# Crystals of space group I-4m2 that contain phosphorus: band gaps

Calculated values of band gaps for 10 crystals of space group I-4m2 that contain phosphorus follow. Method: PBEsol. Program: FLEUR. Before these calculations, each structure was relaxed with PBE. Unlike the other columns, the mean atomic mass comes from the formula alone.

```
crystal    mean atomic mass (u)  band gap (eV)
Al3As2P                    43.6          1.376
Al5As2P3                   37.8          1.343
AlGa2As2P                  57.9          1.000
Al3P2N                     26.2          0.764
K5SrCaP3                   41.6          0.387
AlIn2As2P                  72.9          0.363
In5As2P3                   81.7          0.000
In3Sb2P                   103.2          0.000
Ga3BiP2                    80.0          0.000
In5As4P                    90.5          0.000
```

Crystals with a higher mean atomic mass mostly have a smaller band gap. Al3As2P and Al3P2N run against the tendency. Al3As2P has the higher mean atomic mass, 43.6 u against 26.2 u, yet the larger band gap, 1.376 eV against 0.764 eV. AlGa2As2P is also an exception: its mean atomic mass is higher than that of K5SrCaP3 (57.9 u against 41.6 u), yet its band gap, 1.000 eV, is larger than the 0.387 eV of K5SrCaP3. Of the crystals, 5 contain aluminium. Their mean band gap is 0.969 eV, against 0.077 eV for the rest. Calculations with PBEsol usually give smaller band gaps than measurements do.